## Maximum atomic spin moment and density of states near the Fermi level of point defects in crystals that contain ruthenium: calculated values

Calculations with PBEsol in SIESTA gave the maximum atomic spin moment and density of states near the Fermi level for 7 point defects in crystals that contain ruthenium, which are tabulated below. Structural relaxation had been performed beforehand with PBE.

<table>
<tr><th>crystal</th><th>crystal structure</th><th>defect</th><th>max. spin moment of an atom (μB)</th><th>DOS within 0.4 eV of the Fermi level (states/eV per atom)</th></tr>
<tr><td>AlAgRhRu</td><td>F-43m</td><td>Fe-doped, cell of 32 atoms</td><td>3.0</td><td>1.079</td></tr>
<tr><td>Fe2Ni3PdRu2</td><td>P4mm</td><td>16.7% Ag</td><td>2.9</td><td>1.238</td></tr>
<tr><td>MnBe4Ru</td><td>P6_3mc</td><td>Be-on-Ru antisite, cell of 36 atoms</td><td>2.5</td><td>0.414</td></tr>
<tr><td>TaRu3</td><td>Cu3Au type</td><td>Fe-doped, cell of 32 atoms</td><td>2.1</td><td>1.108</td></tr>
<tr><td>CoNiRu</td><td>P3m1</td><td>25% Au</td><td>1.7</td><td>1.401</td></tr>
<tr><td>AlNiCuRu</td><td>F-43m</td><td>Pd-doped, cell of 32 atoms</td><td>0.5</td><td>1.055</td></tr>
<tr><td>Al6Co5Ru</td><td>P4/mmm</td><td>Al-on-Co antisite (site 2 of 3), cell of 24 atoms</td><td>0.1</td><td>0.476</td></tr>
</table>

The calculations placed CoNiRu with 25% Au at the top of the range in density of states near the Fermi level, with 1.401 states/eV per atom, and the Be-on-Ru antisite in MnBe4Ru at the bottom, with 0.414 states/eV per atom. The values gave no indication of a clear link between the density of states near the Fermi level and the maximum atomic spin moment. A mean density of states near the Fermi level of 1.231 states/eV per atom was found for the 3 crystals that contain nickel, and one of 0.769 states/eV per atom for the rest.